In this round I calculated mean nearest-neighbour distance and density of states near the Fermi level for 18 crystals that contain aluminium using GPAW 26.7.0 with SCAN, and I list the values here.

| crystal | mean nearest-neighbour distance (Å) | DOS within 0.2 eV of the Fermi level (states/eV per atom) |
|---|---|---|
| MgAl (R-3m) | 2.96 | 0.4 |
| MgAl (CsCl type) | 2.93 | 0.4 |
| AlAs (NiAs type) | 2.62 | 0.2 |
| ScAl2 (cubic Laves) | 2.83 | 0.6 |
| HfAl3 (Cu3Au type) | 2.86 | 0.4 |
| AlAs (rock salt) | 2.63 | 0.4 |
| Ba3Al3SiGe2 (R32) | 2.86 | 0.5 |
| Al2Co (antifluorite) | 2.42 | 0.6 |
| Al3Ni (Pmmm) | 2.61 | 0.4 |
| Al3Ag (Pmmm) | 2.82 | 0.3 |
| TiAlAgIr (F-43m) | 2.69 | 0.8 |
| Al2Ru (antifluorite) | 2.51 | 0.4 |
| TiAl3 (Pmmm) | 2.71 | 0.5 |
| AlNi (CsCl type) | 2.47 | 0.4 |
| Al3Ni2 (P-3m1) | 2.41 | 0.2 |
| AlInPd (half-Heusler) | 2.65 | 0.4 |
| Al3Rh (Cu3Au type) | 2.72 | 0.3 |
| LiAl3 (Cu3Au type) | 2.83 | 0.3 |

Of the crystals in the table, MgAl (R-3m) has the largest mean nearest-neighbour distance (2.96 Å) and Al3Ni2 the smallest mean nearest-neighbour distance (2.41 Å). In this table, the density of states near the Fermi level and the mean nearest-neighbour distance show no clear connection.